# Computed density of states near the Fermi level and Fermi velocity across crystals of space group P4/mmm

The table lists the density of states near the Fermi level and Fermi velocity of 11 crystals of space group P4/mmm, calculated with LDA in VASP 6.6.1. The calculations used structures that had previously been relaxed with r2SCAN. Unlike the other columns, the mean atomic mass was not calculated but taken from the formula.

```
crystal,DOS within 0.2 eV of the Fermi level (states/eV per atom),mean Fermi velocity (×10⁵ m/s),mean atomic mass (u)
ZnPbSeS,0.228,6.955,95.9
TiTaC2,0.305,6.676,63.2
HgPbSeS,0.312,5.817,129.7
ZrMoC2,0.433,6.171,52.8
NbRhIr2,0.438,5.987,145.1
TaAlCu2,0.497,5.798,83.8
MnPt,0.625,4.611,125.0
TiAlRu2,0.642,3.894,69.2
NbRh,0.827,6.085,97.9
NiW,0.920,4.232,121.3
NbCo2Rh,0.928,3.032,78.4
```

Of all crystals listed, ZnPbSeS has the highest Fermi velocity (6.955 ×10⁵ m/s), while NbCo2Rh has the lowest Fermi velocity (3.032 ×10⁵ m/s). The Fermi velocity mostly decreases as the density of states near the Fermi level increases, so a higher density of states near the Fermi level usually means a lower Fermi velocity. NbRh and TaAlCu2 run against this tendency. NbRh has the higher density of states near the Fermi level of the two (0.827 states/eV per atom against 0.497 states/eV per atom), yet its Fermi velocity is higher (6.085 ×10⁵ m/s against 5.798 ×10⁵ m/s).